The table lists the volume per atom, lattice parameter c and lattice parameter b of 12 crystals of space group Pnma that contain silicon. All values were calculated with PBE in SIESTA 5.4.2.

| crystal | volume per atom (Å³) | c (Å) | b (Å) |
|---|---|---|---|
| IrSi | 14.5 | 6.36 | 3.25 |
| NiSi | 12.3 | 5.61 | 3.39 |
| PtSi | 15.5 | 6.01 | 3.63 |
| CoWSi | 12.7 | 6.92 | 3.63 |
| TiCoSi | 13.1 | 6.92 | 3.71 |
| CoNiSi | 10.9 | 7.08 | 3.73 |
| Pd2Si | 14.6 | 7.41 | 3.74 |
| Pt2Si | 15.0 | 7.40 | 3.75 |
| Ni2Si | 11.0 | 7.08 | 3.75 |
| HfPtSi | 16.3 | 7.59 | 3.92 |
| ZrPtSi | 16.6 | 7.62 | 3.93 |
| CaMgSi | 23.1 | 8.34 | 4.45 |

Of the crystals listed, CaMgSi has the largest lattice parameter c, at 8.34 Å. The smallest lattice parameter c belongs to NiSi, at 5.61 Å. Where the lattice parameter b is larger, the lattice parameter c is usually larger as well. A counterexample is found in Ni2Si and Pd2Si. With 3.75 Å against 3.74 Å, Ni2Si has the larger lattice parameter b. With 7.08 Å against 7.41 Å, its lattice parameter c is still smaller than that of Pd2Si.